Results for films with (001) faces: surface energy, mean nearest-neighbour distance and work function

Listed below are 8 films with (001) faces with their surface energy, mean nearest-neighbour distance and work function. All values were calculated with r2SCAN+SOC, using the unnamed code.

| crystal | crystal structure | film | surface energy (J/m²) | mean nearest-neighbour distance (Å) | work function (eV) |
|---|---|---|---|---|---|
| InTe(001) | rock salt | 15.7 Å | 0.25 | 3.0788 | 4.432 |
| Cu3Sn(001) | Pmmn | 4.8 Å | 0.81 | 2.5459 | 4.555 |
| Hf2TiCN2(001) | I4/mmm | 13.7 Å | 1.16 | 2.1822 | 2.247 |
| HfTi4N4(001) | I4/m | 6.3 Å | 1.58 | 2.0566 | 2.587 |
| HfC(001) | rock salt | 9.3 Å | 1.90 | 2.2704 | 3.925 |
| Ta4NbC4(001) | I4/m | 8.9 Å | 1.94 | 2.1343 | 3.696 |
| Pt(001) | fcc | 3.9 Å | 2.08 | 2.7090 | 5.807 |
| Nb2W(001) | I4/mmm | 19.4 Å | 2.61 | 2.7675 | 3.843 |

At the top of the range in work function stands Pt(001), with 5.807 eV. At the bottom stands Hf2TiCN2(001), with 2.247 eV. A larger work function tends to go with a larger mean nearest-neighbour distance, though not in every case. Cu3Sn(001) and Nb2W(001) are an exception. The work function of Cu3Sn(001), 4.555 eV, exceeds that of Nb2W(001), 3.843 eV, yet the mean nearest-neighbour distance of Cu3Sn(001) is smaller: 2.5459 Å against 2.7675 Å. A further exception is Pt(001) against InTe(001). Its work function is larger, 5.807 eV to 4.432 eV, but its mean nearest-neighbour distance, 2.7090 Å, is smaller than the 3.0788 Å of InTe(001). Among the crystals, the 3 that contain hafnium average 2.920 eV in work function. The others average 4.467 eV.